# Net spin moment per atom and mean nearest-neighbour distance of crystals that contain vanadium

The table below lists the net spin moment per atom and mean nearest-neighbour distance of 6 crystals that contain vanadium, as calculated with HSE06 in the unnamed code.

```
crystal	structure	net moment per atom (μB)	mean nearest-neighbour distance (Å)
VAu3	Cu3Au type	0.80	2.913
Hf3VN4	Pmmm	0.26	2.222
V3GeS8	Immm	0.25	2.324
TiVO4	Pnc2	0.17	1.868
TiVO4	P2_12_12_1	0.17	1.816
V2CuO6	P-1	0.11	1.718
```

The mean nearest-neighbour distance and the net spin moment per atom tend to increase together: where the mean nearest-neighbour distance is larger, the net spin moment per atom is mostly larger too. The tendency does not hold for V3GeS8 and Hf3VN4. With a mean nearest-neighbour distance of 2.324 Å, V3GeS8 exceeds Hf3VN4 (2.222 Å) in this respect, but its net spin moment per atom of 0.25 μB is smaller than that of Hf3VN4, which is 0.26 μB. Of the crystals listed, 3 contain oxygen. Their net spin moment per atom averages 0.15 μB, while the remaining crystals average 0.44 μB. With 0.80 μB, VAu3 shows the largest net spin moment per atom of the set, while V2CuO6, with 0.11 μB, shows the smallest.